A table of density, formation energy and mean nearest-neighbour distance for crystals of three elements

The values in the table below are the density, formation energy and mean nearest-neighbour distance of 16 crystals of three elements, calculated with r2SCAN using VASP. Unlike the other columns, the mean atomic mass was not calculated but simply taken from the formula.

```
crystal,structure,mean atomic mass (u),density (g/cm³),formation energy (eV/atom),mean nearest-neighbour distance (Å)
H4BrN,P-43m,16.3,2.5,-0.62,1.268
LiAlO2,P4_12_12,16.5,2.6,-3.02,1.800
NaTi2O4,spinel,26.1,3.8,-3.04,2.034
SrPt2O6,P-31m,63.8,7.5,-1.15,2.039
TiInN2,P4/nmm,47.7,7.0,-0.80,2.125
HfTiN,Cmmm,80.1,9.7,-1.44,2.132
NbVC2,Imma,42.0,6.8,-0.59,2.145
Ca3ZnO4,P-6m2,31.2,3.4,-2.68,2.199
Si3Ge4Pb,Pmm2,72.7,5.1,0.13,2.439
Al3Ga2As5,R3m,59.5,4.3,-0.56,2.455
SiGe4Sn,P3m1,72.9,5.0,0.06,2.462
Al4FeOs,Pmc2_1,59.0,7.2,-0.35,2.528
Ti2WSi6,C222,49.8,6.0,-0.46,2.535
TaNb3As4,Cm,94.9,9.0,-0.76,2.620
Hg4Te3Se,P-4m2,158.0,7.7,-0.20,2.793
In2Pd9Sn,P-3m1,108.8,11.3,-0.48,2.824
```

The highest formation energy belongs to Si3Ge4Pb and the lowest formation energy belongs to NaTi2O4, with values of 0.13 eV/atom and -3.04 eV/atom. The mean nearest-neighbour distance and the formation energy broadly go together here, so that a larger mean nearest-neighbour distance usually comes with a higher formation energy.

Ca3ZnO4 and H4BrN go against the trend. With a mean nearest-neighbour distance of 2.199 Å, Ca3ZnO4 lies above H4BrN at 1.268 Å, while its formation energy is lower, at -2.68 eV/atom against -0.62 eV/atom. A further case is TaNb3As4 set against Si3Ge4Pb. Even though the mean nearest-neighbour distance of TaNb3As4 (2.620 Å) is larger than that of Si3Ge4Pb (2.439 Å), its formation energy is lower, at -0.76 eV/atom compared with 0.13 eV/atom for Si3Ge4Pb. The 4 crystals that contain oxygen have a mean formation energy of -2.47 eV/atom, while the others average -0.51 eV/atom. NaTi2O4 and SrPt2O6 have nearly the same mean nearest-neighbour distance, 2.034 Å and 2.039 Å, yet their formation energies differ clearly, at -3.04 eV/atom and -1.15 eV/atom.